For 19 point defects in crystals that contain nitrogen, we calculated the change in volume per atom and distance to the site's neighbours with SevenNet-0 in SevenNet 0.13.0, and the results are collected below.

| crystal | crystal structure | defect | change in volume (%) | mean distance to neighbours (Å) |
|---|---|---|---|---|
| TaNb2CN2 | P3m1 | Sn-doped, cell of 24 atoms | 1.608 | 2.3890 |
| Sc7InN8 | C2/m | 12.5% C | 1.547 | 2.2850 |
| Ge5SnN8 | R-3m | S-doped, cell of 28 atoms | 5.485 | 2.3654 |
| Hf2CN | R-3m | P-doped, cell of 28 atoms | 2.778 | 2.4663 |
| Al2GaInN4 | P-42m | Pb-doped, cell of 32 atoms | 2.956 | 2.2424 |
| Ti7C2N5 | C2/m | 20% P | 6.375 | 2.3682 |
| TaNbN2 | Imm2 | 25% B | 5.796 | 2.2984 |
| Al4PN3 | Pm | C-doped, cell of 32 atoms | 0.462 | 1.9196 |
| Sc4InN5 | C2/m | C-doped, cell of 30 atoms | 0.942 | 2.2914 |
| Zr2SN2 | P6_3/mmc | Sb-doped, cell of 40 atoms | 1.724 | 3.0867 |
| AlGaAsN | P3m1 | 12.5% Mg | 0.848 | 2.1801 |
| Zr2CN | R-3m | Se-doped, cell of 28 atoms | 4.339 | 2.5525 |
| YSc2N3 | P-3m1 | Hf-doped, cell of 24 atoms | -0.085 | 2.2515 |
| Nb3Mo3N4 | P4mm | 12.5% C | 0.323 | 2.1745 |
| P3N5 | Imm2 | 8.33% Si | 1.253 | 1.7064 |
| Ti3CN2 | P-3m1 | O-doped, cell of 24 atoms | -0.157 | 2.1449 |
| WMoN2 | P3m1 | 6.25% S, −1.6% biaxial strain in the (0001) plane | 1.706 | 2.3187 |
| GaAlN2 | P3m1 | Si-doped, cell of 48 atoms | -0.121 | 1.8154 |
| Sc4In3N7 | C2/m | C-doped, cell of 28 atoms | 0.754 | 2.3039 |

Crystals with a larger change in volume per atom mostly show a larger distance to the site's neighbours as well, with some exceptions. Comparing P3N5 with 8.33% Si and Hf-doped YSc2N3 shows an exception. The change in volume per atom is larger for P3N5 with 8.33% Si (1.253 %) than for Hf-doped YSc2N3 (-0.085 %). The distance to the site's neighbours, however, is smaller for P3N5 with 8.33% Si (1.7064 Å) than for Hf-doped YSc2N3 (2.2515 Å). Likewise, Pb-doped Al2GaInN4 and C-doped Sc4In3N7 do not follow the trend. The change in volume per atom of Pb-doped Al2GaInN4 is larger, at 2.956 % against 0.754 % for C-doped Sc4In3N7, yet the distance to the site's neighbours of Pb-doped Al2GaInN4, 2.2424 Å, is smaller than that of C-doped Sc4In3N7, 2.3039 Å.